Volume per atom, maximum atomic spin moment and formation energy of crystals of space group Immm that contain tin

What follows are calculated volume per atom, maximum atomic spin moment and formation energy for 8 crystals of space group Immm that contain tin. I did the calculations in VASP at the PBE level.

```
crystal       volume per atom (Å³)  max. spin moment of an atom (μB)  formation energy (eV/atom)
Zr3Fe3Si5Sn                   15.0                              1.24                       -0.60
La3Ni4Sn4                     22.9                              0.00                       -0.56
La3Ga5Co2Sn4                  22.0                              0.00                       -0.46
Y3Fe4Sn4                      20.8                              2.38                       -0.30
Lu3Fe4Sn4                     20.1                              2.29                       -0.24
La3In2Co4Sn2                  22.5                              1.45                       -0.22
Ti4Cr2AlSn4                   18.6                              2.57                       -0.09
Nb5CrSn5                      20.3                              2.96                       -0.03
```

I see a general trend: a larger maximum atomic spin moment usually comes with a higher formation energy. Compare Y3Fe4Sn4 with La3In2Co4Sn2. The maximum atomic spin moment of Y3Fe4Sn4 is 2.38 μB, that of La3In2Co4Sn2 1.45 μB, but the formation energy of Y3Fe4Sn4, -0.30 eV/atom, is lower than that of La3In2Co4Sn2, -0.22 eV/atom.